# Point defects in crystals that contain cadmium, maximum gap near the Fermi level and change in volume per atom

For each of 18 point defects in crystals that contain cadmium, the table gives maximum gap near the Fermi level and change in volume per atom. These are PBE results obtained with the unnamed plane-wave code.

| crystal | crystal structure | defect | max. gap near the Fermi level (eV) | change in volume (%) |
|---|---|---|---|---|
| Cd5Se4S | Imm2 | 25% Br | 0.296 | 6.2 |
| Cd2TeSe | R3m | I-doped, cell of 28 atoms | 0.231 | 3.5 |
| Zn3CdTe2SeS | Cm | Br-doped, cell of 32 atoms | 0.702 | 3.4 |
| MgZnCd2S2O2 | Amm2 | Cl-doped, cell of 32 atoms | 1.107 | 2.3 |
| MgZn3Cd2O6 | C2 | 25% Sb | 0.972 | 1.8 |
| Zn2Cd2TeSe3 | Pmm2 | Sb-doped, cell of 32 atoms | 0.369 | 1.3 |
| ZnCd2S3 | Imm2 | As-doped, cell of 30 atoms | 0.969 | 0.9 |
| Mg3Cd3Se5S | P3m1 | Cl-doped, cell of 48 atoms | 1.160 | 0.9 |
| BeCdSn2P4 | I-4 | Sb-doped, cell of 32 atoms | 0.578 | 0.8 |
| Cd2AgCCl | P4mm | N-doped, cell of 40 atoms | 0.563 | 0.5 |
| MgZnCdO3 | P3m1 | Cu-doped, cell of 24 atoms | 0.415 | 0.5 |
| CdSO4 | Pmn2_1 | Ag-doped, cell of 24 atoms | 2.479 | 0.3 |
| Zn7CdS8 | P3m1 | 4.17% P | 1.508 | 0.1 |
| Zn3CdO4 | Pm | Al-doped, −1.5% biaxial strain in the (001) plane, cell of 32 atoms | 0.415 | −0.2 |
| Zn3CdS4 | P3m1 | Ga-doped, cell of 32 atoms | 1.427 | −0.3 |
| MgZn2CdO4 | Amm2 | 25% Ag | 0.387 | −0.3 |
| CdTe | wurtzite | As-doped, cell of 36 atoms | 0.579 | −1.3 |
| CdHg2Te3 | C2 | 8.33% Cl | 0.435 | −3.3 |

The change in volume per atom of Cd5Se4S with 25% Br, 6.2 %, is the largest in the table. That of CdHg2Te3 with 8.33% Cl, −3.3 %, is the smallest. In this table, maximum gap near the Fermi level does not follow change in volume per atom in any clear way. Mean change in volume per atom: 3.1 % for the 5 crystals that contain selenium, 0.1 % for the rest.